This table holds calculated values of density of states near the Fermi level and work function for 6 films that contain silicon. The calculations used LDA+SOC and were run in GPAW 26.7.0. All crystals entered the calculations in structures previously relaxed with PBE.

| crystal | film | DOS within 0.2 eV of the Fermi level (states/eV per atom) | work function (eV) |
|---|---|---|---|
| TiWSi2(010) | 8 Å, W at the surface | 0.70 | 4.573 |
| TiSi(010) | 8 Å, Ti at the surface | 0.89 | 3.844 |
| NiSi2(111) | 13 Å, Si at the surface | 0.33 | 4.750 |
| HfTiSi2(010) | 8 Å, Hf at the surface | 0.63 | 3.847 |
| ZrTiSi2(010) | 8 Å, Zr at the surface | 0.65 | 3.600 |
| Ni2PtSi3(111) | 13 Å, Pt at the surface | 0.36 | 5.368 |

As the density of states near the Fermi level grows, the work function tends to fall, though not in every case. Compare TiWSi2(010) and HfTiSi2(010): the density of states near the Fermi level is 0.70 states/eV per atom for TiWSi2(010) and 0.63 states/eV per atom for HfTiSi2(010), while the work function is 4.573 eV and 3.847 eV. Against the tendency, the work function of TiWSi2(010) is larger. The density of states near the Fermi level spans from 0.33 states/eV per atom for NiSi2(111) to 0.89 states/eV per atom for TiSi(010).